# Computed Fermi velocity and density of states near the Fermi level of crystals of space group Pmm2 that contain carbon

This table holds calculated values, not measured ones: the Fermi velocity and density of states near the Fermi level of 10 crystals of space group Pmm2 that contain carbon, obtained with r2SCAN+rVV10 in VASP. All structures come from an earlier relaxation with PBE. The mean atomic mass is not a result of the calculations. It follows from the formula. Keep in mind that some of these crystals exist only on paper, and that these calculations do not show whether all of them can be made.

| crystal | mean Fermi velocity (×10⁵ m/s) | DOS within 0.2 eV of the Fermi level (states/eV per atom) | mean atomic mass (u) |
|---|---|---|---|
| Si2SnC | 8.79 | 0.2 | 46.7 |
| SnGeSiC | 8.47 | 0.3 | 57.9 |
| GeSnPbC | 6.67 | 0.3 | 102.6 |
| GeSn2C | 6.45 | 0.4 | 80.5 |
| TaGeSnC | 5.03 | 0.5 | 96.1 |
| TaSiSnC | 3.89 | 0.5 | 84.9 |
| NbGeSnC | 4.62 | 0.5 | 74.1 |
| TiGeSnC | 4.01 | 0.6 | 62.8 |
| ZrSiSnC | 3.60 | 0.6 | 62.5 |
| TaNbC2 | 3.53 | 0.8 | 74.5 |

On the whole, the Fermi velocity is lower where the density of states near the Fermi level is higher, though not in every case. The tendency does not hold for TiGeSnC and TaSiSnC. The density of states near the Fermi level of TiGeSnC is 0.6 states/eV per atom and that of TaSiSnC is 0.5 states/eV per atom, but the Fermi velocity of TiGeSnC, 4.01 ×10⁵ m/s, is higher than the 3.89 ×10⁵ m/s of TaSiSnC. The 3 crystals that contain tantalum have a mean Fermi velocity of 4.15 ×10⁵ m/s, the others one of 6.09 ×10⁵ m/s. Of all the crystals here, Si2SnC has the highest Fermi velocity (8.79 ×10⁵ m/s), while TaNbC2 has the lowest (3.53 ×10⁵ m/s).